Computed mean nearest-neighbour distance, maximum zone-centre phonon frequency without LO shift, bulk modulus and Debye temperature in crystals that contain tellurium

For 11 crystals that contain tellurium I calculated the mean nearest-neighbour distance, maximum zone-centre phonon frequency without LO shift, bulk modulus and Debye temperature with MACE-MPA-0, using MACE 0.3.16, and the following table sets out the results.

| crystal | structure | mean nearest-neighbour distance (Å) | max. phonon at Γ, no LO shift (cm⁻¹) | bulk modulus (GPa) | elastic Debye temperature (K) |
|---|---|---|---|---|---|
| GeTe | R3m | 2.84 | 140 | 30.9 | 174.08 |
| TiTaTe2Se2 | Pm | 2.64 | 263 | 19.4 | 160.78 |
| Zn4Cd2Te3S3 | Cm | 2.49 | 268 | 45.1 | 216.98 |
| Zn4TeSeS2 | Pmm2 | 2.45 | 280 | 55.5 | 260.91 |
| Zr2TeSO2 | P2_1 | 2.31 | 475 | 112.8 | 300.71 |
| Zn4Te2SeS | Pmm2 | 2.49 | 260 | 50.9 | 240.56 |
| AlCuTe2 | R3m | 2.60 | 324 | 46.9 | 205.08 |
| Mg6Te5Se | P3m1 | 2.76 | 275 | 38.6 | 195.50 |
| Mg2Pb2Te3Se | Pmmm | 3.06 | 191 | 43.3 | 199.98 |
| AuSbTe2 | R3m | 2.90 | 137 | 23.2 | 133.11 |
| Zn4TeSe3 | P-43m | 2.53 | 186 | 52.7 | 243.18 |

If we sort the table by bulk modulus, TiTaTe2Se2 comes at one end with 19.4 GPa and Zr2TeSO2 at the other with 112.8 GPa. On the whole, crystals with a higher bulk modulus also have a higher Debye temperature, though the rule is not strict. Not every pair fits. For AlCuTe2 and Zn4Cd2Te3S3 the bulk modulus is 46.9 GPa and 45.1 GPa, the Debye temperature 205.08 K and 216.98 K, so AlCuTe2 has the lower Debye temperature in spite of its higher bulk modulus. The mean bulk modulus is 66.1 GPa for the 4 crystals that contain sulfur and 36.4 GPa for all others.